Below are the mean nearest-neighbour distance and shear modulus for 10 crystals of space group P-3m1. I obtained every value from PBEsol calculations run in VASP 6.6.1.

| crystal | mean nearest-neighbour distance (Å) | shear modulus (GPa) |
|---|---|---|
| BaMoP2O8 | 1.686 | 41.62 |
| GaInCu2O4 | 1.899 | 43.61 |
| Ti2O3 | 1.990 | 37.26 |
| CrMoN2 | 2.053 | 251.18 |
| Mg3Te2Se | 2.859 | 35.51 |
| Li2CuI3 | 2.872 | 13.97 |
| BaCa2S3 | 2.905 | 33.96 |
| LiMg2 | 3.080 | 14.91 |
| Y3Mg2Tl | 3.172 | 28.09 |
| CsRb2I3 | 3.790 | 7.57 |

Broadly, a crystal with a larger mean nearest-neighbour distance has a lower shear modulus in these results. I note an exception in CrMoN2 compared with BaMoP2O8: its mean nearest-neighbour distance is larger (2.053 Å versus 1.686 Å), while its shear modulus is higher (251.18 GPa versus 41.62 GPa). Among these results, CsRb2I3 has the lowest shear modulus (7.57 GPa) and CrMoN2 the highest shear modulus (251.18 GPa).